Results for films that contain silicon: ionisation energy, minimum direct gap and electron affinity

Below are the ionisation energy, minimum direct gap and electron affinity of 6 films that contain silicon. All values were calculated with PBE0@PBE in GPAW 26.7.0. Structural relaxation had been done separately, with PBE.

```
crystal,crystal structure,film,ionisation energy (eV),minimum direct gap (eV),electron affinity (eV)
SiO2(110),I-4,6.3 Å,9.94,6.10,3.9
MgSiO3(10-11),R-3,8.0 Å,7.26,5.59,1.7
SiC(110),zinc blende,"6.2 Å, H-capped",6.14,4.09,2.0
MgSiN2(11-20),P3m1,4.7 Å,6.42,3.54,2.9
SiSnC2(11-20),P6_3mc,6.7 Å,5.75,2.08,3.9
SiGe5(100),Imm2,"8.1 Å, H-capped",5.24,2.53,2.9
```

Where the minimum direct gap was larger, the ionisation energy was usually higher too. This did not hold for SiC(110) and MgSiN2(11-20). SiC(110) had a larger minimum direct gap (4.09 eV, against 3.54 eV for MgSiN2(11-20)), and yet its ionisation energy was lower: 6.14 eV against 6.42 eV. SiO2(110) had the largest minimum direct gap, 6.10 eV, and SiSnC2(11-20) the smallest, 2.08 eV.